None of the values below were measured. The maximum zone-centre phonon frequency without LO shift, mean nearest-neighbour distance and formation energy of these 12 crystals of space group P-42m were calculated with PET-OMat-S in UPET 0.3.1.

| crystal | max. phonon at Γ, no LO shift (cm⁻¹) | mean nearest-neighbour distance (Å) | formation energy (eV/atom) |
|---|---|---|---|
| Mg3Cd3Sb4 | 230.5 | 2.917 | -0.05 |
| Zn3Sn3As4 | 162.3 | 2.699 | 0.11 |
| In4SbAs2P | 267.5 | 2.668 | -0.18 |
| Mg3Zn3As4 | 316.7 | 2.614 | -0.20 |
| NaLi2ZrCuSe4 | 361.6 | 2.600 | -1.07 |
| NaLi2HfCuSe4 | 355.0 | 2.586 | -1.07 |
| NaLi2CuMoSe4 | 344.1 | 2.526 | -0.66 |
| Si6GeSn | 460.6 | 2.420 | 0.08 |
| MgCdCu4Sn2S8 | 353.4 | 2.365 | -0.52 |
| B4SbAs2P | 752.9 | 2.066 | 0.07 |
| Al2GaInN4 | 662.2 | 1.960 | -0.79 |
| Co8BN | 636.1 | 1.800 | 0.37 |

Looking at maximum zone-centre phonon frequency without LO shift alone, B4SbAs2P leads with 752.9 cm⁻¹, and Zn3Sn3As4 trails with 162.3 cm⁻¹. Where the maximum zone-centre phonon frequency without LO shift is higher, the mean nearest-neighbour distance is mostly smaller. NaLi2ZrCuSe4 and NaLi2CuMoSe4 go against this tendency. NaLi2ZrCuSe4 has the higher maximum zone-centre phonon frequency without LO shift (361.6 cm⁻¹ against 344.1 cm⁻¹), yet its mean nearest-neighbour distance is larger than that of NaLi2CuMoSe4: 2.600 Å compared with 2.526 Å.